## Crystals of four elements: elastic constant C13, elastic constant C44, Young's modulus and elastic constant C33

Table of elastic constant C13, elastic constant C44, Young's modulus and elastic constant C33 for 11 crystals of four elements. The calculations were done in MACE with MACE-MPA-0.

```json
[
  {"crystal": "Ti2WMoC2 (P3m1)", "C13 (GPa)": 156.2, "C44 (GPa)": 46.66, "Young's modulus (GPa)": 229.61, "C33 (GPa)": 460.64},
  {"crystal": "TiCdCo6C2 (P4/mmm)", "C13 (GPa)": 127.8, "C44 (GPa)": 67.78, "Young's modulus (GPa)": 229.67, "C33 (GPa)": 372.57},
  {"crystal": "HfVCrN3 (I4mm)", "C13 (GPa)": 119.7, "C44 (GPa)": 61.30, "Young's modulus (GPa)": 234.57, "C33 (GPa)": 308.06},
  {"crystal": "HfAl2CdO6 (P-3m1)", "C13 (GPa)": 139.7, "C44 (GPa)": 78.17, "Young's modulus (GPa)": 157.48, "C33 (GPa)": 298.84},
  {"crystal": "Ti2TaNbRu4 (P4/mmm)", "C13 (GPa)": 178.7, "C44 (GPa)": 54.03, "Young's modulus (GPa)": 178.08, "C33 (GPa)": 277.71},
  {"crystal": "Sr3Ta2SnO9 (P4/mmm)", "C13 (GPa)": 70.9, "C44 (GPa)": 55.49, "Young's modulus (GPa)": 186.07, "C33 (GPa)": 271.70},
  {"crystal": "ZrTaAlC (P-6m2)", "C13 (GPa)": 90.1, "C44 (GPa)": 89.63, "Young's modulus (GPa)": 223.16, "C33 (GPa)": 247.06},
  {"crystal": "Zn2SiSnO6 (R-3)", "C13 (GPa)": 86.2, "C44 (GPa)": 13.86, "Young's modulus (GPa)": 94.78, "C33 (GPa)": 234.18},
  {"crystal": "CaLu2CrO6 (R-3)", "C13 (GPa)": 48.8, "C44 (GPa)": 36.71, "Young's modulus (GPa)": 138.65, "C33 (GPa)": 167.80},
  {"crystal": "Mg2BeSeS2 (P3m1)", "C13 (GPa)": 36.8, "C44 (GPa)": 9.43, "Young's modulus (GPa)": 40.84, "C33 (GPa)": 115.80},
  {"crystal": "Sr3NbAlO7 (I4mm)", "C13 (GPa)": 84.5, "C44 (GPa)": 65.28, "Young's modulus (GPa)": 148.57, "C33 (GPa)": 97.00}
]
```

- There is a general tendency for a higher elastic constant C33 to come with a higher Young's modulus.
- HfAl2CdO6 and ZrTaAlC don't fit this. The elastic constant C33 of HfAl2CdO6 is higher (298.84 GPa vs. 247.06 GPa), but its Young's modulus of 157.48 GPa is lower than the 223.16 GPa of ZrTaAlC.
- Likewise for Ti2WMoC2 and HfVCrN3: with 460.64 GPa against 308.06 GPa, Ti2WMoC2 has the higher elastic constant C33, yet Ti2WMoC2 is the one whose Young's modulus is lower (229.61 GPa vs. 234.57 GPa).
- Among the crystals, 3 contain carbon. Their mean Young's modulus is 227.48 GPa, against 147.38 GPa for the remaining ones.

These results don't settle whether each crystal can be made. Some of them exist only on paper.